**Results for crystals that contain bromine: minimum direct gap and effective hole mass**

The minimum direct gap and effective hole mass reported here for 18 crystals that contain bromine are calculated values. They were obtained with VASP 6.6.1, using PBE.

| crystal | minimum direct gap (eV) | hole mass (mₑ) |
|---|---|---|
| MoTeBr (F-43m) | 0.42 | 3.61 |
| K2TeBr6 (Fm-3m) | 2.22 | 1.73 |
| Cs2InAuBr6 (Pmn2_1) | 0.57 | 1.69 |
| Li3Ag2BrCl4 (R3m) | 1.88 | 1.59 |
| Na4LiBr5 (I4/mmm) | 4.07 | 1.35 |
| K3I2Br (P-3m1) | 3.77 | 1.32 |
| Rb3PBr6 (Fm-3m) | 2.53 | 1.14 |
| In2Ag4BrCl5 (P3m1) | 1.49 | 1.09 |
| NaBr (rock salt) | 4.06 | 1.05 |
| CsTlHBr (P4mm) | 1.82 | 0.77 |
| Cu2BrCl (P3m1) | 0.45 | 0.67 |
| In2CuSe3Br (P1) | 0.57 | 0.59 |
| AgBr (rock salt) | 2.44 | 0.58 |
| SrAgSeBr (P4/nmm) | 0.72 | 0.55 |
| Tl12Br8NF (P4/m) | 1.04 | 0.45 |
| CsGeI2Br (Pmmm) | 1.88 | 0.36 |
| AlAuAsBr (R3m) | 0.87 | 0.29 |
| CsSnIBrCl (P4/mmm) | 0.44 | 0.06 |

- With 3.61 mₑ, MoTeBr has the largest effective hole mass of all crystals in the table, whereas the effective hole mass of CsSnIBrCl is smallest, at 0.06 mₑ.
- Within this set, the effective hole masses and minimum direct gaps show no evident correlation.
- Although the effective hole masses of In2CuSe3Br and AgBr are almost equal, at 0.59 mₑ and 0.58 mₑ, their minimum direct gaps are clearly different, at 0.57 eV and 2.44 eV.